**Computed values for crystals of space group F-43m that contain nickel: density and mean nearest-neighbour distance**

For 13 crystals of space group F-43m that contain nickel, the density and mean nearest-neighbour distance were calculated with PET-OMat-S, using UPET 0.3.1, and are collected in the table below. Note on the mass column: these values follow from the formulas and are not calculated results.

| crystal | density (g/cm³) | mean atomic mass (u) | mean nearest-neighbour distance (Å) |
|---|---|---|---|
| ZnNiAuPt | 14.8 | 129.03 | 2.6572 |
| ZnNiAuPd | 12.4 | 106.87 | 2.6521 |
| ZnNiAuRh | 12.5 | 105.99 | 2.6340 |
| AlNiAgPt | 11.1 | 97.16 | 2.6625 |
| CeCdNi4 | 9.2 | 81.22 | 2.6308 |
| ZrNi4Sn | 8.9 | 74.12 | 2.5858 |
| CoNi2Pd | 9.6 | 70.68 | 2.5121 |
| CoNiCuRu | 9.7 | 70.56 | 2.5010 |
| GdMgNi4 | 8.0 | 69.39 | 2.6053 |
| ZnCr4NiSe8 | 5.6 | 68.84 | 2.4451 |
| ZrZnNi4 | 8.4 | 65.23 | 2.5186 |
| LiCoNiGe | 7.3 | 49.30 | 2.4386 |
| Mn2NiSi | 7.2 | 49.16 | 2.4505 |

Of the crystals in the table, AlNiAgPt has the largest mean nearest-neighbour distance (2.6625 Å) and LiCoNiGe has the smallest mean nearest-neighbour distance (2.4386 Å). The mean nearest-neighbour distance mostly follows the mean atomic mass: crystals with a higher mean atomic mass generally show a larger mean nearest-neighbour distance. Compare ZnNiAuPd with AlNiAgPt: the mean atomic mass is higher for ZnNiAuPd (106.87 u) than for AlNiAgPt (97.16 u), while the mean nearest-neighbour distance of ZnNiAuPd (2.6521 Å) is smaller than that of AlNiAgPt (2.6625 Å). This is an exception to the tendency. Likewise, the tendency does not hold for CoNi2Pd and GdMgNi4. CoNi2Pd has the higher mean atomic mass of the two (70.68 u, while GdMgNi4 has 69.39 u), and yet its mean nearest-neighbour distance (2.5121 Å) is smaller than that of GdMgNi4 (2.6053 Å).